## A table of crystals that contain bismuth: mean nearest-neighbour distance and formation energy

Using PBEsol in VASP, we calculated the mean nearest-neighbour distance and formation energy of 8 crystals that contain bismuth, and the results are collected in the table below. The mean atomic mass needs no calculation of this kind, as it follows from the formula alone.

<table>
<tr><th>crystal</th><th>structure</th><th>mean nearest-neighbour distance (Å)</th><th>formation energy (eV/atom)</th><th>mean atomic mass (u)</th></tr>
<tr><td>LuGa2BiO6</td><td>P-3m1</td><td>1.996</td><td>-2.208</td><td>62</td></tr>
<tr><td>RuBiO3</td><td>R3c</td><td>2.098</td><td>-1.036</td><td>72</td></tr>
<tr><td>In5Ni2Ag2Bi</td><td>P3m1</td><td>2.748</td><td>-0.011</td><td>112</td></tr>
<tr><td>NaBiS2</td><td>Cmmm</td><td>2.801</td><td>-0.765</td><td>74</td></tr>
<tr><td>In2BiSbS4</td><td>C2/m</td><td>2.839</td><td>-0.332</td><td>86</td></tr>
<tr><td>In2BiSb</td><td>P-4m2</td><td>2.854</td><td>-0.002</td><td>140</td></tr>
<tr><td>K2La2BiSb</td><td>Imm2</td><td>3.329</td><td>-0.446</td><td>114</td></tr>
<tr><td>GeSnBi2Sb2Te8</td><td>C2/m</td><td>3.004</td><td>-0.044</td><td>134</td></tr>
</table>

K2La2BiSb has the largest mean nearest-neighbour distance in the table, 3.329 Å, and LuGa2BiO6 the smallest mean nearest-neighbour distance, 1.996 Å. Where the mean nearest-neighbour distance is larger, the mean atomic mass is usually higher as well. One pair that breaks the pattern is K2La2BiSb and In2BiSb. Although K2La2BiSb has a larger mean nearest-neighbour distance (3.329 Å, compared with 2.854 Å for In2BiSb), its mean atomic mass is lower (114 u, compared with 140 u). The mean nearest-neighbour distance of NaBiS2 (2.801 Å) is close to that of In2BiSb (2.854 Å), but the mean atomic mass is not: 74 u for NaBiS2, 140 u for In2BiSb.